We used CP2K with PBE to calculate the surface energy and ionisation energy of 9 films that contain silicon, and the table summarizes what came out.

<table>
<tr><th>crystal</th><th>crystal structure</th><th>film</th><th>surface energy (J/m²)</th><th>ionisation energy (eV)</th></tr>
<tr><td>MgSiO3(100)</td><td>C2/m</td><td>18.8 Å</td><td>0.2</td><td>7.9</td></tr>
<tr><td>TiSiO4(010)</td><td>Cmmm</td><td>9.6 Å</td><td>1.1</td><td>7.5</td></tr>
<tr><td>LaNbSi2O8(100)</td><td>I-4m2</td><td>7.0 Å</td><td>0.4</td><td>7.2</td></tr>
<tr><td>Y2Si2O7(110)</td><td>C2/m</td><td>16.1 Å</td><td>0.9</td><td>6.4</td></tr>
<tr><td>Si3N4(0001)</td><td>P6_3/m</td><td>4.4 Å</td><td>2.8</td><td>6.0</td></tr>
<tr><td>Si2GeC(010)</td><td>Cm</td><td>8.6 Å</td><td>1.0</td><td>5.0</td></tr>
<tr><td>CoMoSi(100)</td><td>Pnma</td><td>6.0 Å</td><td>3.0</td><td>4.7</td></tr>
<tr><td>Si3GeC4(010)</td><td>Cm</td><td>4.3 Å</td><td>1.4</td><td>4.6</td></tr>
<tr><td>Si3Pb2C5(100)</td><td>C2</td><td>7.5 Å</td><td>1.2</td><td>3.7</td></tr>
</table>

As a rule, though not in every case, the crystals with a higher surface energy are those with a lower ionisation energy. TiSiO4(010) and Y2Si2O7(110) go against this tendency: with a surface energy of 1.1 J/m², TiSiO4(010) exceeds Y2Si2O7(110) (0.9 J/m²) in this respect, yet its ionisation energy, 7.5 eV, is higher than that of Y2Si2O7(110), 6.4 eV. A further case is Si3N4(0001) compared with Si3Pb2C5(100): the surface energy of Si3N4(0001) is higher (2.8 J/m² against 1.2 J/m²), and still its ionisation energy of 6.0 eV is higher than the 3.7 eV found for Si3Pb2C5(100).